## Poisson's ratio, shear modulus and formation energy of crystals that contain germanium

Let's look at 14 crystals that contain germanium. We use MACE 0.3.16 with MACE-MPA-0 to calculate their Poisson's ratio, shear modulus and formation energy, and the table sums them up.

```
crystal          structure  Poisson's ratio  shear modulus (GPa)  formation energy (eV/atom)
VW2Si3Ge3               Cm           0.1921               139.19                     −0.2020
GePN3                 Amm2           0.2471               105.18                     −0.2104
HfGeO4                Cmmm           0.2728               104.27                     −2.6758
TiNiGe        half-Heusler           0.2943                66.22                     −0.6279
Co2NiIrGe4              Pm           0.3097                62.91                     −0.2715
Si3Ge                 P3m1           0.2464                49.72                      0.0097
TiPtSiGe            Pmn2_1           0.3364                49.68                     −0.5643
Ni2SiGe               P2_1           0.3699                44.58                     −0.3088
Pd4SiGe3                Pm           0.3326                43.69                     −0.4763
Ge4Sn3C3                Cm           0.3520                32.44                      0.5710
LuGaGe               P-6m2           0.3125                32.17                     −0.4803
CoPdGe2               Pmm2           0.3826                31.52                     −0.1722
Cu2SiGeAs2S2           R3m           0.3127                27.34                     −0.2555
GePb3C2             C222_1           0.3183                24.11                      1.0926
```

- When the shear modulus goes up, the Poisson's ratio mostly goes down.
- Compare Ni2SiGe with Cu2SiGeAs2S2. With 44.58 GPa against 27.34 GPa, Ni2SiGe has the higher shear modulus, yet its Poisson's ratio of 0.3699 comes out higher than the 0.3127 we find for Cu2SiGeAs2S2.
- We also see it for TiPtSiGe compared with LuGaGe: TiPtSiGe has the higher shear modulus, 49.68 GPa to 32.17 GPa, while its Poisson's ratio of 0.3364 is higher than the 0.3125 we get for LuGaGe.